We ran PBEsol calculations in VASP 6.6.1 for 12 indium-doped crystals. The table gives the resulting substitution energy and distance to the site's neighbours for each of them.

<table>
<tr><th>crystal</th><th>crystal structure</th><th>defect</th><th>substitution energy (eV)</th><th>mean distance to neighbours (Å)</th></tr>
<tr><td>Cs2PtBr6</td><td>Fm-3m</td><td>In-doped, cell of 36 atoms</td><td>−1.013</td><td>2.69</td></tr>
<tr><td>Si3GeSnC3</td><td>P3m1</td><td>In-doped, cell of 32 atoms</td><td>0.121</td><td>2.73</td></tr>
<tr><td>SnAsSe3</td><td>–</td><td>In-doped, sheet, cell of 30 atoms</td><td>0.141</td><td>2.86</td></tr>
<tr><td>MgCdSn2P4</td><td>I-4</td><td>In-doped, cell of 32 atoms</td><td>0.555</td><td>2.56</td></tr>
<tr><td>LiCdC12</td><td>P6/mmm</td><td>In-doped, cell of 56 atoms</td><td>0.567</td><td>3.51</td></tr>
<tr><td>MgGePb2N4</td><td>I-4</td><td>In-doped, cell of 32 atoms</td><td>0.845</td><td>2.16</td></tr>
<tr><td>NaSnN</td><td>P6_3mc</td><td>In-doped, cell of 24 atoms</td><td>0.954</td><td>2.18</td></tr>
<tr><td>Zn3Hg3SeS5</td><td>P3m1</td><td>In-doped, cell of 36 atoms</td><td>0.999</td><td>2.60</td></tr>
<tr><td>Zn3SeS2</td><td>R3</td><td>In-doped, cell of 24 atoms</td><td>1.538</td><td>2.65</td></tr>
<tr><td>ZrZnO3</td><td>R3c</td><td>In-doped, cell of 40 atoms</td><td>1.813</td><td>2.21</td></tr>
<tr><td>BeTeO4</td><td>I-4</td><td>In-doped, cell of 30 atoms</td><td>3.235</td><td>2.05</td></tr>
<tr><td>Hf3N4</td><td>Fd-3m</td><td>In-doped, cell of 28 atoms</td><td>5.279</td><td>2.15</td></tr>
</table>

At the top of the range, the distance to the site's neighbours of In-doped LiCdC12 is largest, at 3.51 Å. At the bottom sits In-doped BeTeO4, with 2.05 Å. On the whole, the distance to the site's neighbours and the substitution energy run against each other: where the distance to the site's neighbours is larger, the substitution energy tends to be lower. An exception to this trend shows up with In-doped LiCdC12 and In-doped Cs2PtBr6. Although In-doped LiCdC12 has the larger distance to the site's neighbours of the two (3.51 Å against 2.69 Å), its substitution energy is higher, at 0.567 eV against −1.013 eV. The mean distance to the site's neighbours is 2.16 Å among the 3 crystals that contain nitrogen and 2.65 Å among the rest. We consider neutral defects only, with energies given for atoms exchanged with the pure elements.